Formation energy, volume per atom and density for a set of crystals that contain hafnium

Here are the formation energy, volume per atom and density I calculated for 10 crystals that contain hafnium, using vdW-DF-C09 as implemented in SIESTA 5.4.2. The column with the mean atomic mass needs no calculation, as it is fixed by the formula.

```
crystal,structure,formation energy (eV/atom),volume per atom (Å³),mean atomic mass (u),density (g/cm³)
ZrHf2SnTe8,P2/m,-0.65,30.42,132.3,7.2
HfPtSe2S2,C2/m,-0.98,21.13,99.3,7.8
ZrHf2Te2S4,C2/m,-1.50,24.96,92.4,6.1
YHfNi4,F-43m,-0.43,13.85,83.7,10.0
HfPtS4,P2/m,-1.14,19.64,83.6,7.1
ZrHfSi2,P4/mmm,-0.69,19.03,81.5,7.1
ZrHfSeO3,Pmm2,-2.98,15.52,66.1,7.1
Hf3Ge3N8,R3,-0.96,13.32,61.8,7.7
Sr2HfRuO6,C2/m,-2.95,12.79,55.1,7.2
HfTi2WO8,Pm,-3.10,11.15,48.8,7.3
```

Of all the crystals in the table, ZrHf2SnTe8 has the largest volume per atom, at 30.42 Å³, while HfTi2WO8 has the smallest, at 11.15 Å³. The volume per atom follows the mean atomic mass fairly well, in the sense that crystals whose mean atomic mass is higher mostly have a larger volume per atom too.

An example that does not follow the pattern is YHfNi4, whose mean atomic mass of 83.7 u exceeds the 81.5 u of ZrHfSi2, while the volume per atom of YHfNi4 (13.85 Å³) is smaller than that of ZrHfSi2 (19.03 Å³). If you separate out the 3 crystals that contain oxygen, their mean volume per atom is 13.15 Å³, against 20.34 Å³ for the remaining ones.